## Calculated values of density of states near the Fermi level and work function for films with (10-10) faces

For 14 films with (10-10) faces, the table gives the density of states near the Fermi level and work function as we calculate them with PBEsol, using the unnamed plane-wave code.

<table>
<tr><th>crystal</th><th>crystal structure</th><th>film</th><th>DOS within 0.2 eV of the Fermi level (states/eV per atom)</th><th>work function (eV)</th></tr>
<tr><td>ZrTa2C3(10-10)</td><td>P-3m1</td><td>8.3 Å</td><td>0.337</td><td>4.50</td></tr>
<tr><td>MnFe2(10-10)</td><td>P-3m1</td><td>6.8 Å</td><td>1.246</td><td>4.18</td></tr>
<tr><td>Co2Rh(10-10)</td><td>P-3m1</td><td>8.9 Å</td><td>1.240</td><td>4.95</td></tr>
<tr><td>Pd2Ge(10-10)</td><td>P-62m</td><td>11.6 Å</td><td>0.293</td><td>4.80</td></tr>
<tr><td>Ta4Nb2C3(10-10)</td><td>–</td><td>8 Å, Nb at the surface</td><td>0.759</td><td>3.32</td></tr>
<tr><td>FeCo8Ni3(10-10)</td><td>P-31m</td><td>7.4 Å</td><td>1.185</td><td>4.52</td></tr>
<tr><td>ZrMn2(10-10)</td><td>P6_3/mmc</td><td>8.4 Å</td><td>1.247</td><td>3.58</td></tr>
<tr><td>Ti2Ta4C3(10-10)</td><td>–</td><td>8 Å, Ti at the surface</td><td>0.778</td><td>3.26</td></tr>
<tr><td>CuSn(10-10)</td><td>NiAs type</td><td>14.3 Å</td><td>0.460</td><td>4.36</td></tr>
<tr><td>Ba2TiMnSe6(10-10)</td><td>P-3m1</td><td>12.0 Å</td><td>0.303</td><td>4.08</td></tr>
<tr><td>Pt2TeSe(10-10)</td><td>–</td><td>7 Å, Se at the surface</td><td>0.642</td><td>5.21</td></tr>
<tr><td>Mo2C(10-10)</td><td>P-31m</td><td>18.0 Å</td><td>0.745</td><td>4.44</td></tr>
<tr><td>Fe2Co3Ge(10-10)</td><td>P-3m1</td><td>6.9 Å</td><td>0.700</td><td>4.53</td></tr>
<tr><td>HfGaNi(10-10)</td><td>P-62m</td><td>17.6 Å</td><td>0.498</td><td>4.07</td></tr>
</table>

We find no clear link between density of states near the Fermi level and work function here. A close match in density of states near the Fermi level (0.759 states/eV per atom for Ta4Nb2C3(10-10), 0.745 states/eV per atom for Mo2C(10-10)) does not carry over to the work function, which is 3.32 eV for Ta4Nb2C3(10-10) and 4.44 eV for Mo2C(10-10).